## The elastic constant C44, Debye temperature, Young's modulus and volume per atom of crystals of space group Pm-3m that contain arsenic

Here we look at 6 crystals of space group Pm-3m that contain arsenic. For each one, the table gives the elastic constant C44, Debye temperature, Young's modulus and volume per atom, calculated with PET-MAD-S 1.6 using UPET 0.3.1.

| crystal | C44 (GPa) | elastic Debye temperature (K) | Young's modulus (GPa) | volume per atom (Å³) |
|---|---|---|---|---|
| Ca3AsI3 | 15.0 | 229.98 | 50.33 | 34.5 |
| La4SbAs3 | 29.2 | 269.25 | 97.29 | 30.7 |
| Ca3AsBr3 | 18.6 | 284.73 | 60.63 | 29.7 |
| Ca3AsCl3 | 21.6 | 355.68 | 67.46 | 27.1 |
| Lu4As3P | 58.6 | 327.33 | 166.68 | 22.3 |
| Ca3AsF3 | 27.8 | 410.75 | 80.13 | 22.0 |

The largest volume per atom belongs to Ca3AsI3 (34.5 Å³), and the smallest to Ca3AsF3 (22.0 Å³). The volume per atom and the Debye temperature tend to move in opposite directions: where the volume per atom is larger, the Debye temperature is mostly lower. Ca3AsCl3 and Lu4As3P go against this. With 27.1 Å³, Ca3AsCl3 has the larger volume per atom (for Lu4As3P it is 22.3 Å³), but the Debye temperature of Ca3AsCl3, 355.68 K, is higher than that of Lu4As3P, 327.33 K.